The volume per atom, band gap and density of crystals of space group C2/m that contain sulfur

The table lists the volume per atom, band gap and density of 8 crystals of space group C2/m that contain sulfur, calculated with PBE in CP2K 2026.2. The mean atomic mass is not a result of the calculations but follows from the formula.

| crystal | volume per atom (Å³) | band gap (eV) | density (g/cm³) | mean atomic mass (u) |
|---|---|---|---|---|
| Sn4SeS3 | 26.1 | 0.00 | 5.177 | 81 |
| Ni5S8 | 15.6 | 0.00 | 4.496 | 42 |
| HfMo2SnS8 | 21.9 | 0.00 | 4.705 | 62 |
| K2LaLuS4 | 27.3 | 2.31 | 3.953 | 65 |
| Rb2LaLuS4 | 28.9 | 2.29 | 4.406 | 77 |
| Cs2LaLuS4 | 30.6 | 2.25 | 4.800 | 88 |
| Pb5SeS4 | 27.7 | 0.46 | 7.463 | 124 |
| ZrHf2SnS8 | 23.8 | 0.00 | 4.779 | 69 |

The series K2LaLuS4 2.31 eV, Rb2LaLuS4 2.29 eV, Cs2LaLuS4 2.25 eV changes one element down a group, and the band gap decreases at each step. As a tendency, crystals whose band gap is larger also have a larger volume per atom. A counterexample is K2LaLuS4, whose band gap of 2.31 eV is larger than the 2.25 eV of Cs2LaLuS4, while its volume per atom, 27.3 Å³, is smaller than the 30.6 Å³ found for Cs2LaLuS4.

PBE usually gives band gaps smaller than those measured. The slightly larger volumes usual for PBE lead to densities slightly below measured ones.